Below you will find 6 sheets that contain oxygen, together with their density of states near the Fermi level, mean nearest-neighbour distance and work function. These numbers were calculated using VASP and r2SCAN+D3(BJ).

<table>
<tr><th>crystal</th><th>form</th><th>DOS within 0.2 eV of the Fermi level (states/eV per atom)</th><th>mean nearest-neighbour distance (Å)</th><th>work function (eV)</th></tr>
<tr><td>CuO2</td><td>4 layers</td><td>1.0</td><td>1.9164</td><td>7.9</td></tr>
<tr><td>IrO2</td><td>turned 180°, O over a deeper O</td><td>0.8</td><td>2.0181</td><td>6.6</td></tr>
<tr><td>CoO2</td><td>2 layers</td><td>0.7</td><td>1.8569</td><td>8.1</td></tr>
<tr><td>TiBrO</td><td>2 layers</td><td>0.5</td><td>2.2103</td><td>4.8</td></tr>
<tr><td>TiClO</td><td>2 layers</td><td>0.5</td><td>2.1226</td><td>5.1</td></tr>
<tr><td>In2O</td><td>turned 180°, In over In</td><td>0.1</td><td>2.4106</td><td>4.2</td></tr>
</table>

If we sort the crystals by work function, we get exactly the reverse of the order by mean nearest-neighbour distance, with no exceptions.